Calculated minimum optical phonon frequency, elastic constant C11, density and shear modulus of crystals of space group P4/mmm

This table reports calculated minimum optical phonon frequency, elastic constant C11, density and shear modulus for 11 crystals of space group P4/mmm. The calculations were made with EAM in LAMMPS 22 Jul 2025.

| crystal | min. optical phonon at Γ (cm⁻¹) | C11 (GPa) | density (g/cm³) | shear modulus (GPa) |
|---|---|---|---|---|
| Fe6NiCu | 105.52 | 277.4 | 8.0 | 65 |
| Fe2CoNi5 | 112.26 | 285.4 | 8.7 | 67 |
| NiCu2Ag | 116.04 | 127.1 | 9.1 | 23 |
| Fe5Co2Pd3 | 60.14 | 233.5 | 9.5 | 48 |
| Fe4CoPd5 | 51.14 | 273.1 | 10.2 | 57 |
| Fe2CoPd5 | 82.17 | 288.7 | 10.7 | 59 |
| Co6PdPt | 103.87 | 224.9 | 11.3 | 57 |
| MgAuPd6 | 85.89 | 172.9 | 11.4 | 35 |
| Fe2CoPt5 | 65.24 | 363.0 | 17.7 | 71 |
| AlCuPt6 | 75.04 | 322.0 | 18.1 | 68 |
| Au6PdPt | 58.53 | 199.1 | 18.8 | 32 |

The elastic constant C11 ranges from 127.1 GPa for NiCu2Ag to 363.0 GPa for Fe2CoPt5. A higher shear modulus usually goes together with a higher elastic constant C11 in this table. Compared with Fe2CoPd5, Fe6NiCu has a higher shear modulus, 65 GPa against 59 GPa. Its elastic constant C11, however, is lower: 277.4 GPa for Fe6NiCu and 288.7 GPa for Fe2CoPd5.